The table that follows gathers 17 crystals that contain carbon together with their minimum direct gaps. The values are not measured but calculated, with GLLB-SC as implemented in GPAW 26.7.0. The crystal structures used here had previously been relaxed with r2SCAN. I have included the mean atomic mass for reference. It is taken from the formula, not computed.

\begin{tabular}{lrrr}
\hline
crystal & structure & mean atomic mass (u) & minimum direct gap (eV) \\
\hline
Cs2PtC2 & P-3m1 & 97 & 2.73 \\
HfC & zinc blende & 95 & 1.14 \\
Rb2PdC2 & P-3m1 & 60 & 3.52 \\
K2PtC2 & P-3m1 & 59 & 2.47 \\
HgSn2C3N6 & C2/m & 47 & 3.08 \\
YCN & C2/m & 38 & 2.25 \\
CdCN2 & R-3m & 38 & 3.99 \\
Na2PdC2 & P-3m1 & 35 & 2.47 \\
Si2SnC3 & P6\_3mc & 35 & 3.35 \\
Si7PbC8 & P3m1 & 31 & 1.14 \\
Mg2HgC3N6 & C2/m & 31 & 3.01 \\
ZnCN2 & R-3m & 26 & 4.81 \\
Si7GeC8 & P3m1 & 23 & 4.48 \\
CaC2 & I4/mmm & 21 & 4.10 \\
NaCNO & R3m & 16 & 8.39 \\
MgC2 & I4/mmm & 16 & 4.73 \\
CO2 & P4\_12\_12 & 15 & 10.68 \\
\hline
\end{tabular}

I find that minimum direct gap and mean atomic mass tend to move in opposite directions: where the minimum direct gap is larger, the mean atomic mass is usually lower. I note an exception in Rb2PdC2 and Si7PbC8. Although Rb2PdC2 has a larger minimum direct gap (3.52 eV) than Si7PbC8 (1.14 eV), its mean atomic mass of 60 u is higher than the 31 u found for Si7PbC8. CdCN2 and Mg2HgC3N6 also run against the tendency: the minimum direct gap is 3.99 eV for CdCN2 and 3.01 eV for Mg2HgC3N6, yet the mean atomic mass is 38 u for CdCN2 and 31 u for Mg2HgC3N6, so the mean atomic mass of CdCN2 is higher.